### Table of crystals that contain antimony with formation energy and mean nearest-neighbour distance

The table lists formation energy and mean nearest-neighbour distance for 9 crystals that contain antimony. We compute all values with SCAN in VASP 6.6.1. These calculations do not show whether all of these crystals can be made, and some exist only on paper.

```
crystal	structure	formation energy (eV/atom)	mean nearest-neighbour distance (Å)
InBSbN	R3m	0.05	1.89
Na6SbAsO8	P23	-1.80	1.98
Au6SbAsO8	P23	-0.23	2.04
Al4SbAs2P	Pm	-0.49	2.45
Al4SbAs3	Amm2	-0.47	2.48
Ga2SbAs	Pmn2_1	-0.24	2.50
GaIn2SbAs2	Imm2	-0.27	2.55
In3Sb2As	I-4m2	-0.21	2.74
Sc6FeSb2	P-62m	-0.59	2.81
```

The mean nearest-neighbour distance and the formation energy vary here without any clear connection. For the mean nearest-neighbour distance, Sc6FeSb2 leads the table with 2.81 Å, and InBSbN comes last with 1.89 Å.